The volume per atom, density of states near the Fermi level and Fermi velocity shown below were computed for 14 crystals with the rock-salt structure that contain arsenic using PBEsol in VASP. Note that the mean atomic mass is determined by the composition, not by the calculations.

```
crystal  volume per atom (Å³)  DOS within 0.2 eV of the Fermi level (states/eV per atom)  mean atomic mass (u)  mean Fermi velocity (×10⁵ m/s)
TmAs                    23.30                                                      4.553                   122                             0.8
ErAs                    23.38                                                      3.760                   121                             0.7
HoAs                    23.46                                                      8.500                   120                             0.3
TbAs                    23.87                                                      3.026                   117                             0.5
PrAs                    25.90                                                      3.694                   108                             0.4
AsTe                    25.02                                                      0.521                   101                            15.2
InAs                    22.59                                                      0.564                    95                             8.5
NbAs                    17.71                                                      0.860                    84                             5.5
ZrAs                    19.78                                                      0.495                    83                             7.4
GeAs                    19.16                                                      0.349                    74                            14.5
FeAs                    14.51                                                      1.526                    65                             2.8
MnAs                    16.19                                                      0.633                    65                             6.2
TiAs                    16.83                                                      0.751                    61                             4.5
BAs                     11.98                                                      0.388                    43                            12.2
```

In most cases, a crystal with a higher mean atomic mass than another also has a larger volume per atom. Among the departures from this tendency is TmAs. Its mean atomic mass of 122 u exceeds the 108 u of PrAs, whereas its volume per atom (23.30 Å³) is smaller than the 25.90 Å³ found for PrAs. Among these crystals, PrAs has the largest volume per atom, at 25.90 Å³, while BAs has the smallest, at 11.98 Å³.